The band gaps of 7 crystals that contain lanthanum appear in the table that follows. They come from calculations with LDA, carried out in Quantum ESPRESSO. All geometries were taken from earlier relaxations with PBEsol. Unlike the other columns, the mean atomic mass needs no calculation beyond the formula itself.

```
crystal        structure  mean atomic mass (u)  band gap (eV)
Ba2LaRuO6            R-3                  61.1          0.000
Cs2NaLaBr2Cl4     I4/mmm                  72.9          4.616
CaLa2TiO6         P2_1/c                  46.2          3.222
LaScO3              Pnma                  46.4          3.923
La2Zr2O7           Fd-3m                  52.0          3.836
Li2La2Ge3           Cmcm                  72.8          0.000
LaTiO3              P3m1                  47.0          0.000
```

LaScO3 and LaTiO3 have almost the same mean atomic mass, 46.4 u and 47.0 u, but clearly different band gaps: 3.923 eV and 0.000 eV. In this table there is no clear relation between the mean atomic mass and the band gap.